The calculations cover 15 crystals of space group I4/mmm. They were run with r2SCAN in VASP. The table collects the resulting band gap and extinction coefficient at 193 nm. The column for mean atomic mass comes from the chemical formula alone.

```
crystal     band gap (eV)  mean atomic mass (u)  extinction coefficient at 193 nm
Ti3Bi4O12            2.00                  61.7                               2.1
MgPb2SeS2            1.37                  97.0                               1.9
BaPdPb2O4            0.00                  90.3                               1.9
MgSn2SeS2            0.65                  67.5                               1.9
In                   0.00                 114.8                               1.8
PdPb3O4              0.00                  99.0                               1.8
MgGe2SeS2            0.67                  52.1                               1.8
BaTa2Bi2O9           2.59                  75.8                               1.7
CaTa2Bi2O9           2.62                  68.9                               1.7
Cd3Te2Se             0.00                 111.9                               1.6
Sn3Te2Se             0.00                 115.1                               1.5
La2CuO4              0.00                  57.9                               1.0
Ba2PdPbO4            0.00                  81.5                               0.9
Ba3In2O6             1.35                  67.1                               0.9
Ca2GeO4              3.92                  31.0                               0.4
```

Compare the extinction coefficient at 193 nm with the mean atomic mass. No clear pattern connects the two in this table. Of all crystals in the table, Ti3Bi4O12 has the highest extinction coefficient at 193 nm, at 2.1. The lowest extinction coefficient at 193 nm belongs to Ca2GeO4, at 0.4.